We calculated the density of states near the Fermi level and substitution energy of 17 zinc-doped crystals with r2SCAN in VASP, and the table collects the results.

```
crystal	crystal structure	defect	DOS within 0.4 eV of the Fermi level (states/eV per atom)	substitution energy (eV)
Fe	fcc	Zn-doped, cell of 27 atoms	0.839	-0.19
Cr2AlC	P6_3/mmc	Zn-doped, cell of 32 atoms	0.757	0.51
V3Cu2	I4/mmm	Zn-doped, cell of 25 atoms	0.717	-0.13
TiAl4Mo	Amm2	Zn-doped, cell of 36 atoms	0.547	0.30
AgInTe2	R-3m	Zn-doped, cell of 28 atoms	0.454	0.69
LuCu5	F-43m	Zn-doped, cell of 24 atoms	0.452	-0.22
AlNi	CsCl type	Zn-doped, cell of 32 atoms	0.443	0.89
ZrAl2	P6_3/mmc	Zn-doped, cell of 36 atoms	0.372	0.10
CaCdAu2	Heusler	Zn-doped, cell of 32 atoms	0.361	0.80
Al5Ag	C2/m	Zn-doped, cell of 36 atoms	0.348	0.15
La3Al11	Immm	Zn-doped, cell of 28 atoms	0.317	0.10
CuAg	R-3m	Zn-doped, cell of 32 atoms	0.288	-0.43
CuAu3	Cu3Au type	Zn-doped, cell of 32 atoms	0.285	-0.44
TaC	rock salt	Zn-doped, cell of 54 atoms	0.278	3.33
TaAl5Rh4	P4/mmm	Zn-doped, cell of 40 atoms	0.271	1.01
Ag3Au	Cu3Au type	Zn-doped, cell of 32 atoms	0.262	0.18
BaAl4	I4/mmm	Zn-doped, cell of 25 atoms	0.243	-0.14
```

Zn-doped TaC has the highest substitution energy in the table, 3.33 eV, and Zn-doped CuAu3 the lowest, -0.44 eV. Sorting the crystals by density of states near the Fermi level gives no clear pattern in their substitution energy. The 4 crystals that contain copper have a mean substitution energy of -0.30 eV, the others one of 0.59 eV.

Defect energies are given for neutral defects, with atoms exchanged with the pure elements.